Calculated maximum atomic spin moment and maximum gap near the Fermi level for point defects in crystals that contain potassium

All values in the table come from PBE calculations in CP2K, and they cover the maximum atomic spin moment and maximum gap near the Fermi level of 8 point defects in crystals that contain potassium. All structures had been relaxed beforehand with PBEsol.

```
crystal    crystal structure                        defect  max. spin moment of an atom (μB)  max. gap near the Fermi level (eV)
KLaTi2O6                Pmm2     N-doped, cell of 40 atoms                               0.8                               0.733
RbKSn2O3                R-3m  Sn vacancy, cell of 27 atoms                               0.0                               1.800
KNbO3                    R3m    Hf-doped, cell of 35 atoms                               0.1                               2.008
K4HgAsP                  R3m    Ge-doped, cell of 28 atoms                               0.7                               0.445
KClO3                    R3m    Ba-doped, cell of 35 atoms                               0.2                               4.527
RbKAlAgF6              F-43m   F vacancy, cell of 39 atoms                               0.7                               1.847
K2V2MnO7             P-42_1m   V vacancy, cell of 23 atoms                               4.3                               0.643
K2PdBr4               P4/mmm                      16.7% Cu                               0.4                               0.876
```

Broadly speaking, a crystal with a larger maximum gap near the Fermi level has a smaller maximum atomic spin moment, but the pattern is not strict. Compare Ba-doped KClO3 with the Sn vacancy in RbKSn2O3. The maximum gap near the Fermi level of Ba-doped KClO3 is larger (4.527 eV against 1.800 eV), and still its maximum atomic spin moment of 0.2 μB is larger than that of the Sn vacancy in RbKSn2O3, which is 0.0 μB. Of all the crystals here, Ba-doped KClO3 has the largest maximum gap near the Fermi level (4.527 eV) and Ge-doped K4HgAsP the smallest (0.445 eV).